Density and mean nearest-neighbour distance of crystals of space group C222

The table covers 11 crystals of space group C222. Its columns give the density and mean nearest-neighbour distance, computed with PBE in GPAW. Mean atomic mass comes from the chemical formula alone. No calculation was needed for it.

```
crystal,density (g/cm³),mean atomic mass (u),mean nearest-neighbour distance (Å)
ZrTi3O8,4.05,30.23,1.957
ZrTi2MoSi8,4.80,42.30,2.553
Ti2NbMoSi8,4.97,42.44,2.534
Zr2HfTiO8,5.41,44.73,2.023
HfTi2VSi8,5.29,45.82,2.530
Al8Cu3Pt,5.40,50.13,2.564
TiTa2NbSi8,6.88,60.61,2.554
Ge2Se6C,3.76,70.12,2.198
ZrHf2TaSi8,7.43,71.15,2.614
Ga2InAs3,5.15,79.84,2.534
Ta2WGe6,11.25,109.06,2.661
```

The largest mean nearest-neighbour distance belongs to Ta2WGe6, with 2.661 Å. The smallest mean nearest-neighbour distance belongs to ZrTi3O8, with 1.957 Å. Crystals with a higher density tend to have a larger mean nearest-neighbour distance as well. The rule is not strict. Zr2HfTiO8 and ZrTi2MoSi8 break the pattern. With 5.41 g/cm³ against 4.80 g/cm³, Zr2HfTiO8 has the higher density. Its mean nearest-neighbour distance of 2.023 Å is smaller than the 2.553 Å of ZrTi2MoSi8. Compare Zr2HfTiO8 and Al8Cu3Pt. The density is nearly equal, 5.41 g/cm³ against 5.40 g/cm³, but the mean nearest-neighbour distance is not: 2.023 Å for Zr2HfTiO8, 2.564 Å for Al8Cu3Pt.